Results for elemental crystals: density and volume per atom

Below are the density and volume per atom of 10 elemental crystals. All values were calculated with PBE using the unnamed plane-wave code.

| crystal | structure | density (g/cm³) | volume per atom (Å³) |
|---|---|---|---|
| Na | Ia-3 | 0.90 | 42.6 |
| Si | Ccce | 2.57 | 18.2 |
| Se | diamond | 4.13 | 31.8 |
| Ge | Cmce | 5.62 | 21.5 |
| Sb | R-3m | 6.29 | 32.1 |
| Se | fcc | 6.45 | 20.3 |
| Au | diamond | 11.19 | 29.2 |
| Ru | Fd-3m | 11.45 | 14.7 |
| W | fcc | 18.56 | 16.4 |
| Re | fcc | 20.60 | 15.0 |

- Of all entries, Re has the highest density, at 20.60 g/cm³, and Na the lowest, at 0.90 g/cm³.
- Volume per atom and density tend to move in opposite directions here: a higher density mostly comes with a smaller volume per atom.
- Sb and Si go against this tendency. The density of Sb is higher (6.29 g/cm³ against 2.57 g/cm³), but its volume per atom is larger (32.1 Å³ against 18.2 Å³).
- Density is the mean atomic mass divided by the volume per atom. For Sb, the mean atomic mass of 122 u against 28 u for Si more than makes up for its larger volume per atom, which is why Sb is the denser crystal.